Crystals of space group Pm-3n: shortest interatomic distance and density

The table covers 7 crystals of space group Pm-3n. Its columns give the shortest interatomic distance and density, as calculated with PBEsol in the unnamed plane-wave code.

| crystal | shortest distance (Å) | density (g/cm³) |
|---|---|---|
| Nb3Au | 2.59 | 11.4 |
| Nb3Al | 2.57 | 7.5 |
| GaAs | 2.47 | 4.2 |
| Si | 2.43 | 3.2 |
| V3Si | 2.33 | 6.0 |
| MgO | 1.98 | 2.3 |
| SiC | 1.89 | 2.6 |

The table shows a tendency. The higher the density, the larger the shortest interatomic distance, in most cases. The tendency does not hold for V3Si and GaAs. The density of V3Si is higher: 6.0 g/cm³ against 4.2 g/cm³. But its shortest interatomic distance is smaller: 2.33 Å against 2.47 Å. Nb3Au has the highest density in the table (11.4 g/cm³). The lowest belongs to MgO (2.3 g/cm³).